### Crystals of four elements: volume per atom, electronic permittivity and minimum direct gap

Listed: 8 crystals of four elements, with their volume per atom, electronic permittivity and minimum direct gap from PBEsol calculations in VASP.

```
crystal             volume per atom (Å³)  electronic relative permittivity  minimum direct gap (eV)
Sc2AgAsSe2 (I-4m2)                26.893                              8.04                    1.434
RbScTiO4 (I4mm)                   14.886                              4.46                    2.283
BaCaTi2O6 (Imm2)                  12.248                              5.90                    2.274
Cs2KYCl6 (Fm-3m)                  34.052                              2.66                    5.146
Al2CuAgS4 (I-4)                   19.323                              6.55                    1.650
LiH2BrO (Cmcm)                    12.227                              3.06                    4.514
Zr2HfGeO8 (I-4)                   10.791                              5.12                    4.296
Ca2ScNbO6 (Pmm2)                  13.094                              4.64                    2.562
```

Range of the electronic permittivity: from 2.66 for Cs2KYCl6 to 8.04 for Sc2AgAsSe2. Crystals with a higher electronic permittivity mostly have a smaller minimum direct gap. An exception: the electronic permittivity of Zr2HfGeO8 is higher than that of RbScTiO4 (5.12 against 4.46), but its minimum direct gap is larger (4.296 eV against 2.283 eV).